## Table of defect formation energy, maximum shift of a host atom and outward shift of the neighbours for point defects in crystals that contain palladium

The table below lists the defect formation energy, maximum shift of a host atom and outward shift of the neighbours of 9 point defects in crystals that contain palladium, calculated with PET-OMat-S in UPET 0.3.1.

```
crystal   crystal structure                                                                   defect  defect formation energy (eV)  max. shift of a host atom (Å)  mean outward shift of neighbours (Å)
CoNi9Pd2             P4/mmm                        Pd-on-Ni antisite (site 2 of 4), cell of 48 atoms                          0.14                            0.1                                 0.046
FeCoPd                 Imm2                                      Pd-on-Co antisite, cell of 27 atoms                         -0.20                            0.1                                 0.040
PdPtGe                   Pm                        Pt-on-Pd antisite (site 1 of 3), cell of 27 atoms                          0.35                            0.1                                -0.014
MgPd3            Cu3Au type                                             Pd vacancy, cell of 31 atoms                          1.27                            0.0                                -0.035
TaNbPdS6                  –                  Pd-on-S antisite (site 1 of 6), sheet, cell of 27 atoms                          1.92                            0.1                                 0.062
Pd                      hcp                                             Pd vacancy, cell of 35 atoms                          1.09                            0.1                                -0.046
Pd3Sn            Cu3Au type                                             Sn vacancy, cell of 31 atoms                          3.30                            0.0                                -0.013
AuPd                   R-3m   Pd vacancy, −0.5% biaxial strain in the (0001) plane, cell of 31 atoms                          1.05                            0.0                                -0.032
Al3Pd2                 C2/m  Pd vacancy, −1.5% biaxial strain in the (11-20) plane, cell of 29 atoms                          0.49                            0.1                                -0.041
```

At the top of the range in outward shift of the neighbours sits the Pd-on-S antisite in TaNbPdS6 with 0.062 Å, and at the bottom the Pd vacancy in Pd with -0.046 Å. The maximum shift of a host atom does not follow the outward shift of the neighbours in any clear way in this set. The defects are neutral, and their energies are for atoms exchanged with the pure elements.